# Calculated density of states near the Fermi level and lattice parameter a across crystals of the CsCl type

This table gathers 13 crystals of the CsCl type and gives the density of states near the Fermi level and lattice parameter a of each, as PW91 predicts them in Quantum ESPRESSO 7.5.

| crystal | DOS within 0.2 eV of the Fermi level (states/eV per atom) | a (Å) |
|---|---|---|
| InRu | 1.14 | 3.23 |
| ScRu | 0.91 | 3.21 |
| ScAg | 0.85 | 3.43 |
| AuPt | 0.76 | 3.22 |
| CaCd | 0.67 | 3.83 |
| InIr | 0.62 | 3.25 |
| SrTl | 0.59 | 4.10 |
| InRh | 0.59 | 3.23 |
| InCu | 0.41 | 3.29 |
| InPt | 0.39 | 3.31 |
| LiAg | 0.29 | 3.17 |
| MgAg | 0.29 | 3.33 |
| CdAg | 0.26 | 3.38 |

We find no obvious pattern linking the density of states near the Fermi level to the lattice parameter a across the table. No crystal here has a lattice parameter a above that of SrTl, 4.10 Å, and none falls below that of LiAg, 3.17 Å.